**Minimum direct gap, ionisation energy and mean nearest-neighbour distance of films with (11-20) faces**

Here you will find calculated values of the minimum direct gap, ionisation energy and mean nearest-neighbour distance for 14 films with (11-20) faces. The calculations were done with PBEsol in VASP 6.6.1.

```
crystal              crystal structure                    film  minimum direct gap (eV)  ionisation energy (eV)  mean nearest-neighbour distance (Å)
Ca2SbCl(11-20)                    P3m1                   4.6 Å                    1.524                    4.22                               2.7885
CdSnBiSb(11-20)                    R3m                   4.7 Å                    0.676                    4.72                               2.7741
Mg4GaBi(11-20)                    R-3m                   4.7 Å                    0.198                    3.72                               2.7034
Cd2Pb3Te2S3(11-20)                 R3m                   4.2 Å                    1.774                    5.00                               2.6590
Cs2O(11-20)                       R-3m                   4.1 Å                    0.914                    2.15                               2.6158
NaYbS2(11-20)                     R-3m                   7.7 Å                    2.527                    5.11                               2.6099
CaZn2P2(11-20)                   P-3m1                   8.0 Å                    1.350                    4.22                               2.4607
Al2In3As3P2(11-20)                 R3m                   8.3 Å                    1.391                    5.28                               2.4550
ZnSiBiAs(11-20)                    R3m                   8.3 Å                    0.547                    4.63                               2.4245
Mg3Hg2SeS4(11-20)                  R3m                   4.1 Å                    2.062                    5.82                               2.4125
B3SbAs2(11-20)                    P3m1                   3.5 Å                    1.373                    5.21                               2.0123
Zn5Cd3Sn2O10(11-20)                  –  8 Å, Sn at the surface                    1.462                    5.41                               1.9860
AlGaHgO4(11-20)                    R3m                   4.7 Å                    1.852                    6.83                               1.8317
AlB2N3(11-20)                     P3m1                   4.1 Å                    0.880                    5.11                               1.5398
```

In most cases, a crystal whose ionisation energy is higher has a mean nearest-neighbour distance that is smaller, although there are exceptions. Compare Mg3Hg2SeS4(11-20) with AlB2N3(11-20). Although Mg3Hg2SeS4(11-20) has the higher ionisation energy (5.82 eV, against 5.11 eV for AlB2N3(11-20)), its mean nearest-neighbour distance of 2.4125 Å is larger than the 1.5398 Å of AlB2N3(11-20). The same kind of exception appears for CdSnBiSb(11-20) and Cs2O(11-20). Although CdSnBiSb(11-20) has the higher ionisation energy, with 4.72 eV against 2.15 eV, the mean nearest-neighbour distance of CdSnBiSb(11-20) is larger, at 2.7741 Å compared with 2.6158 Å for Cs2O(11-20). Among the crystals, 3 contain aluminium. Their mean ionisation energy is 5.74 eV, compared with 4.56 eV for the others. The ionisation energy hardly separates NaYbS2(11-20) (5.11 eV) from B3SbAs2(11-20) (5.21 eV), whereas the mean nearest-neighbour distance does: 2.6099 Å for NaYbS2(11-20) and 2.0123 Å for B3SbAs2(11-20).